The following table covers 13 crystals that contain silicon and gives their minimum direct gaps as calculated with HSE06@PBE in GPAW. The structures are relaxed with PBEsol first and then used as they are. The formula alone sets the mean atomic mass, so this column is not a calculated result.

```
crystal       structure  minimum direct gap (eV)  mean atomic mass (u)
SiPb2Se4         P2_1/c                     2.03                108.34
SiPbC2              R3m                     1.65                 64.83
Cd4SiS6              Cc                     2.52                 60.92
Hf2SiGe3N8           Cm                     2.36                 51.07
SiGe3Sn2N8           Cm                     2.33                 42.53
Mg4Hf2SiGeN8         P1                     4.19                 41.69
Ba2SiGeF12         C2/m                     8.53                 37.71
Zr3Si3N8             R3                     3.87                 33.57
Si3Ge2C3           Fmm2                     1.11                 33.19
Ge2SiN4              Cc                     4.23                 32.77
Si5GeN8              Pm                     5.79                 23.22
SiO2             P3_121                     7.88                 20.03
LiSiNO           Pca2_1                     7.07                 16.26
```

The mean atomic mass and the minimum direct gap mostly move in opposite directions across the table. The trend fails for Cd4SiS6 against Si3Ge2C3: Cd4SiS6 leads in mean atomic mass (60.92 u against 33.19 u), but its minimum direct gap is larger (2.52 eV against 1.11 eV). The tendency also fails for Ba2SiGeF12 relative to Ge2SiN4. The mean atomic mass of Ba2SiGeF12 is higher, at 37.71 u against 32.77 u, but its minimum direct gap is larger, at 8.53 eV against 4.23 eV.